# Band gap, density and mean nearest-neighbour distance of crystals that contain oxygen

The table below lists the band gap, density and mean nearest-neighbour distance of 11 crystals that contain oxygen, all calculated with PBEsol in VASP 6.6.1.

| crystal | structure | band gap (eV) | density (g/cm³) | mean nearest-neighbour distance (Å) |
|---|---|---|---|---|
| Li2CO3 | P6_3/mcm | 3.65 | 2.55 | 1.573 |
| MgZnSiGeO6 | Cc | 3.16 | 4.26 | 1.750 |
| RbSn2Sb3O12 | R-3 | 1.71 | 4.88 | 1.965 |
| ZrSi2SnO8 | Pmmm | 1.43 | 5.26 | 1.886 |
| BaCaSnO4 | Cmc2_1 | 2.60 | 5.69 | 2.161 |
| BiVO4 | P2/m | 0.00 | 7.07 | 1.942 |
| CsSbO3 | cubic perovskite | 0.00 | 7.10 | 2.239 |
| CaCuPbO4 | I4mm | 0.00 | 7.37 | 2.024 |
| NdFeO3 | cubic perovskite | 0.00 | 7.70 | 2.040 |
| BaSrPb2O6 | Fm-3m | 0.00 | 7.88 | 2.308 |
| ZrHfTiPb3O9 | Pm | 2.55 | 8.81 | 2.064 |

The highest density in the table belongs to ZrHfTiPb3O9 (8.81 g/cm³), the lowest to Li2CO3 (2.55 g/cm³). The mean nearest-neighbour distance and the density go roughly hand in hand: a larger mean nearest-neighbour distance usually comes with a higher density. The trend does not hold for BaCaSnO4 and CaCuPbO4. With 2.161 Å, BaCaSnO4 has the larger mean nearest-neighbour distance (against 2.024 Å for CaCuPbO4), but its density is lower: 5.69 g/cm³ against 7.37 g/cm³.